# Crystals with the half-Heusler structure that contain antimony: elastic constant C11, density, elastic constant C12 and lattice parameter a

The data cover 7 crystals with the half-Heusler structure that contain antimony. Their elastic constant C11, density, elastic constant C12 and lattice parameter a were computed in SevenNet at the SevenNet-0 level.

| crystal | C11 (GPa) | density (g/cm³) | C12 (GPa) | a (Å) |
|---|---|---|---|---|
| TiFeSb | 208 | 7.25 | 92 | 5.9108 |
| TiNiSb | 203 | 7.19 | 102 | 5.9527 |
| ScNiSb | 141 | 6.52 | 74 | 6.1248 |
| LuNiSb | 159 | 9.58 | 70 | 6.2690 |
| YNiSb | 154 | 6.94 | 61 | 6.3643 |
| HfCuSb | 84 | 8.78 | 99 | 6.5058 |
| HfZnSb | 52 | 8.24 | 81 | 6.6562 |

The lattice parameter a and the elastic constant C11 tend to move in opposite directions. Where the lattice parameter a is larger, the elastic constant C11 is mostly lower. Against the trend, the elastic constant C11 of LuNiSb is higher than that of ScNiSb, at 159 GPa against 141 GPa. This holds although the lattice parameter a of LuNiSb is larger, at 6.2690 Å against 6.1248 Å. Among these crystals, the lattice parameter a is largest for HfZnSb (6.6562 Å). It is smallest for TiFeSb (5.9108 Å).